The table below lists the formation energy, effective electron mass, effective hole mass and minimum direct gap of 7 crystals that contain oxygen, calculated with HSE06 in VASP.

| crystal | structure | formation energy (eV/atom) | electron mass (mₑ) | hole mass (mₑ) | minimum direct gap (eV) |
|---|---|---|---|---|---|
| Ba3Zr2TiO9 | P-3m1 | -3.409 | 0.604 | 1.19 | 4.3 |
| SrO | rock salt | -2.798 | 0.502 | 0.85 | 4.9 |
| YGaO3 | cubic perovskite | -2.612 | 0.485 | 0.78 | 5.0 |
| LuGaO3 | cubic perovskite | -2.478 | 0.475 | 0.77 | 5.4 |
| Ba2BiPO6 | Fm-3m | -2.196 | 0.425 | 1.08 | 4.5 |
| Ba2GaIn3O8 | P3 | -1.937 | 0.350 | 0.98 | 3.2 |
| CdSnO3 | R3c | -1.467 | 0.206 | 2.15 | 2.5 |

Of all entries, CdSnO3 has the highest formation energy at -1.467 eV/atom, while Ba3Zr2TiO9 has the lowest at -3.409 eV/atom. Sorted by formation energy, the crystals stand in exactly the reverse order of their ranking by effective electron mass, without exception.